**Crystals of two elements, calculated density of states near the Fermi level and Fermi velocity**

This table holds calculated density of states near the Fermi level and Fermi velocity for 11 crystals of two elements. The method is WC, and the program is FLEUR MaX-R8.1. Structural relaxation used a different method, PBEsol. Mean atomic masses are fixed by the formulas and need no calculation.

| crystal | structure | DOS within 0.2 eV of the Fermi level (states/eV per atom) | mean Fermi velocity (×10⁵ m/s) | mean atomic mass (u) |
|---|---|---|---|---|
| ZnAl | CsCl type | 0.4 | 16.7 | 46 |
| InSb | C2/m | 0.5 | 11.7 | 118 |
| ZnCu2 | I4/mmm | 0.3 | 10.4 | 64 |
| Hg2Pt | P4/mmm | 0.3 | 10.3 | 199 |
| SiSn | NiAs type | 0.5 | 9.8 | 73 |
| FeNi | P4/mmm | 0.6 | 4.5 | 57 |
| V3W | P4/mmm | 1.4 | 4.0 | 84 |
| HfTa3 | Cmmm | 1.5 | 3.8 | 180 |
| CoSn | CsCl type | 1.0 | 2.4 | 89 |
| CuO | wurtzite | 1.1 | 2.3 | 40 |
| CoNi3 | P4/mmm | 1.5 | 1.9 | 59 |

A higher Fermi velocity tends to go with a lower density of states near the Fermi level. InSb and Hg2Pt break the pattern. The Fermi velocity of InSb is higher (11.7 ×10⁵ m/s against 10.3 ×10⁵ m/s), but its density of states near the Fermi level is higher (0.5 states/eV per atom against 0.3 states/eV per atom).